## Debye temperature and elastic constant C33 for a set of crystals that contain germanium

The table lists the Debye temperature and elastic constant C33 of 8 crystals that contain germanium, calculated with PBEsol in the unnamed code. Of the listed quantities, the mean atomic mass is the one that does not depend on the calculations, since the formula determines it.

| crystal | structure | mean atomic mass (u) | elastic Debye temperature (K) | C33 (GPa) |
|---|---|---|---|---|
| Ge4TeSe3 | R3m | 81.88 | 264.97 | 54 |
| ScNiGe | P-62m | 58.76 | 457.91 | 225 |
| HfGeO4 | I4_1/amd | 52.52 | 508.24 | 457 |
| GeO2 | P3_221 | 34.88 | 329.38 | 102 |
| Pt4SiGe | P4/mmm | 146.84 | 273.53 | 242 |
| Ga2GeTe | I-42d | 84.92 | 263.90 | 81 |
| Ge11Sn3 | R3m | 82.50 | 290.40 | 122 |
| ZrGeN2 | P4/mmm | 47.97 | 507.38 | 359 |

The elastic constant C33 ranges from 54 GPa for Ge4TeSe3 to 457 GPa for HfGeO4. The elastic constant C33 mostly follows the Debye temperature: crystals with a higher Debye temperature generally show a higher elastic constant C33. The trend does not hold for GeO2 and Pt4SiGe. Although GeO2 has the higher Debye temperature, 329.38 K compared with 273.53 K, its elastic constant C33 of 102 GPa is lower than that of Pt4SiGe, 242 GPa.